**Crystals of three elements: mean nearest-neighbour distance and Debye temperature**

The table below lists the mean nearest-neighbour distance and Debye temperature of 7 crystals of three elements, calculated at the SevenNet-l3i5 level with SevenNet.

| crystal | mean nearest-neighbour distance (Å) | elastic Debye temperature (K) |
|---|---|---|
| FeCo12Ir (R-3) | 2.4665 | 416 |
| HfMnO3 (R-3) | 2.0664 | 374 |
| CoRhIr2 (C2/m) | 2.6497 | 359 |
| TaW2N3 (P-3m1) | 2.1456 | 331 |
| AgGeF6 (P-1) | 1.8699 | 229 |
| Ir8Si7Ge (R3) | 2.5048 | 227 |
| Mn3BeSe4 (P-43m) | 2.3954 | 217 |

For Debye temperature, the extremes are FeCo12Ir at 416 K and Mn3BeSe4 at 217 K, the former being the highest and the latter the lowest in the table. No clear trend links Debye temperature with mean nearest-neighbour distance across these crystals. AgGeF6 and Ir8Si7Ge are almost level on Debye temperature, at 229 K and 227 K, yet the mean nearest-neighbour distance is 1.8699 Å for the one and 2.5048 Å for the other.